Calculated volume per atom, Poisson's ratio and Debye temperature for crystals of space group Imm2

Here we have 14 crystals of space group Imm2, and for each one the volume per atom, Poisson's ratio and Debye temperature were calculated with PBEsol, using the unnamed plane-wave code.

| crystal | volume per atom (Å³) | Poisson's ratio | elastic Debye temperature (K) |
|---|---|---|---|
| GeSn2Pb2 | 34.9 | 0.320 | 153.95 |
| Zn2CdHg2Te5 | 31.7 | 0.331 | 168.02 |
| Mg2Zn2CdTe5 | 31.3 | 0.334 | 189.17 |
| CdHg2S3 | 25.1 | 0.377 | 178.63 |
| Ag2GeTeS2 | 24.4 | 0.376 | 197.82 |
| CsRbO2 | 23.5 | 0.405 | 128.96 |
| CsRb5O6 | 22.2 | 0.344 | 183.68 |
| Ga5AsP4 | 20.6 | 0.241 | 409.50 |
| Be4CdSe4S | 18.2 | 0.268 | 381.31 |
| Na2LiLu3Rh3Sb3 | 18.0 | 0.289 | 288.58 |
| NaLi2Lu3Rh3Sb3 | 17.5 | 0.283 | 301.43 |
| NaLi3Cu4O4 | 12.3 | 0.303 | 386.37 |
| MgZn4O5 | 11.8 | 0.367 | 414.03 |
| HfTaWC3 | 11.0 | 0.230 | 570.81 |

Of all the crystals here, the volume per atom is largest for GeSn2Pb2 (34.9 Å³) and smallest for HfTaWC3 (11.0 Å³). On the whole, the larger the volume per atom, the lower the Debye temperature, as a rule rather than without fail.

Compare Mg2Zn2CdTe5 with CsRbO2. The volume per atom is larger for Mg2Zn2CdTe5 (31.3 Å³ against 23.5 Å³), but the Debye temperature of Mg2Zn2CdTe5 is higher (189.17 K against 128.96 K). Another exception shows up when you put Ga5AsP4 next to NaLi2Lu3Rh3Sb3. The volume per atom of Ga5AsP4 is larger, 20.6 Å³ to 17.5 Å³, while its Debye temperature is higher, 409.50 K to 301.43 K. The mean volume per atom is 29.1 Å³ for the 3 crystals that contain tellurium and 19.6 Å³ for all the rest.